We report the density and lattice parameter a of 9 crystals of space group Pm that contain arsenic, calculated at the LAK level with VASP. The column for mean atomic mass is taken from the formula and is not a result of the calculations.

\begin{tabular}{lrrr}
\hline
crystal & density (g/cm³) & a (Å) & mean atomic mass (u) \\
\hline
Na2AsPH8O10 & 2.48 & 5.331 & 15 \\
Al3BAs2P2 & 3.21 & 5.422 & 38 \\
Al3GaAs2P2 & 3.39 & 5.612 & 45 \\
Al3InAs2P2 & 3.60 & 5.737 & 51 \\
GaInAsN & 5.70 & 6.357 & 68 \\
AlIn3As4 & 4.94 & 7.071 & 84 \\
Ga4SbAs2P & 4.87 & 7.147 & 73 \\
Al5Ga2In3As10 & 4.47 & 7.199 & 68 \\
Ga2In2SbAs2P & 5.02 & 7.443 & 84 \\
\hline
\end{tabular}

On the whole, the data show a positive tendency, with a larger lattice parameter a mostly found alongside a higher mean atomic mass. One exception is AlIn3As4 relative to Al5Ga2In3As10. The mean atomic mass is 84 u for AlIn3As4 and 68 u for Al5Ga2In3As10, but the lattice parameter a of AlIn3As4, 7.071 Å, is smaller than the 7.199 Å of Al5Ga2In3As10. The 5 crystals that contain indium have a mean lattice parameter a of 6.761 Å, compared with 5.878 Å for the remainder. Whether all of these crystals can actually be prepared is not addressed by calculations of this type, and several exist only in theory.